### Outward shift of the neighbours, defect formation energy and maximum shift of a host atom results for point defects in crystals that contain selenium

The following outward shift of the neighbours, defect formation energy and maximum shift of a host atom values were obtained from VASP 6.6.1 calculations with PBEsol. The set comprised 11 point defects in crystals that contain selenium.

```
crystal      crystal structure                                                                        defect  mean outward shift of neighbours (Å)  defect formation energy (eV)  max. shift of a host atom (Å)
Sc4Te3Se3                   C2                                    Se vacancy (site 1 of 2), cell of 29 atoms                                  0.52                           2.3                           0.89
Sr3Te2Se                 P-6m2                          Sr vacancy (next to 3 Se and 3 Te), cell of 23 atoms                                  0.11                           5.8                           0.51
Pb4Se3S                 P4/mmm                                            Se-on-S antisite, cell of 32 atoms                                  0.05                           0.0                           0.06
Cd3Se2S                  P-3m1                                            Se-on-S antisite, cell of 24 atoms                                  0.05                           0.1                           0.05
Pb2SeS                    Pmmm  Se-on-S antisite, +0.75% biaxial strain in the (100) plane, cell of 32 atoms                                  0.05                           0.0                           0.05
Pt2SnSe3S3                   –                              S vacancy (site 3 of 3), sheet, cell of 26 atoms                                  0.00                           2.2                           0.16
MgZn4SeS4                  R3m                                    Zn vacancy (site 4 of 4), cell of 29 atoms                                 −0.02                           4.1                           0.11
Bi3SbTe4SeS                  –            Sb-on-Bi antisite (next to 1 Se and 5 Te), sheet, cell of 20 atoms                                 −0.05                           0.2                           0.08
CdPbSeS                    R3m                                                  Se vacancy, cell of 27 atoms                                 −0.08                           2.0                           0.34
ZnCdHgSe3                 Imm2                                                  Hg vacancy, cell of 29 atoms                                 −0.27                           2.2                           0.33
ZnCd4Te4Se                 R3m                                    Te vacancy (site 1 of 4), cell of 29 atoms                                 −0.40                           2.5                           0.86
```

As a rule, where the defect formation energy was higher, the maximum shift of a host atom was larger too. Against the tendency, the Zn vacancy in MgZn4SeS4 shows a higher defect formation energy than the Se vacancy in CdPbSeS (4.1 eV vs. 2.0 eV), while its maximum shift of a host atom is smaller (0.11 Å vs. 0.34 Å).

Only neutral defects were considered. The energies given assumed that atoms were exchanged with the pure elements.